### Table of minimum direct gap and effective electron mass for crystals that contain cadmium

For 20 crystals that contain cadmium I give here the minimum direct gap and effective electron mass. The values come from my own calculations with LDA, run in CP2K 2026.2. The structures used here had been relaxed beforehand with PBEsol, not with the method of the calculations themselves.

| crystal | structure | minimum direct gap (eV) | electron mass (mₑ) |
|---|---|---|---|
| MgAl4CdO8 | F-43m | 3.52 | 0.34 |
| Sc2CdO4 | spinel | 2.75 | 0.35 |
| MgAlGa3CdO8 | R3m | 2.47 | 0.26 |
| MgGa4CdO8 | F-43m | 2.25 | 0.24 |
| ZnGa4CdO8 | F-43m | 1.99 | 0.21 |
| MgCdGeSnO6 | R3 | 1.95 | 0.23 |
| MgCdSn2O6 | R3 | 1.67 | 0.21 |
| Cd4Pb4SeS7 | Cm | 1.52 | 0.70 |
| MgCdSn2O6 | Pmn2_1 | 1.41 | 0.20 |
| Zn4CdS5 | R3m | 1.39 | 0.15 |
| Mg3CdO4 | Cm | 1.39 | 0.28 |
| ZnCdSn2O6 | R3 | 1.19 | 0.16 |
| Zr2CdHgS6 | R32 | 1.07 | 0.38 |
| Zn3Cd2SeS4 | R3m | 1.04 | 0.11 |
| Zn3Cd2Se2S3 | R3m | 1.01 | 0.10 |
| Zn2Cd2SeS3 | P3m1 | 0.94 | 0.11 |
| Cd4SiGeO8 | P3m1 | 0.89 | 0.25 |
| Cd7Se2S5 | I-4m2 | 0.61 | 0.07 |
| Zn6CdO7 | Imm2 | 0.33 | 0.07 |
| Zn3CdHgSe5 | Imm2 | 0.31 | 0.04 |

Of the crystals listed, Cd4Pb4SeS7 has the largest effective electron mass, 0.70 mₑ, and Zn3CdHgSe5 the smallest, 0.04 mₑ. Where one crystal has a larger effective electron mass than another, its minimum direct gap is usually larger too. Compare Zr2CdHgS6 and ZnGa4CdO8. Although the effective electron mass of Zr2CdHgS6 (0.38 mₑ) is larger than that of ZnGa4CdO8 (0.21 mₑ), the minimum direct gap of Zr2CdHgS6 (1.07 eV) is smaller than that of ZnGa4CdO8 (1.99 eV). Likewise, Cd4SiGeO8 runs against the tendency when set beside Zn4CdS5: its effective electron mass is larger (0.25 mₑ against 0.15 mₑ), while its minimum direct gap is smaller (0.89 eV against 1.39 eV). The 8 crystals that contain zinc have a mean effective electron mass of 0.12 mₑ. The others average 0.29 mₑ.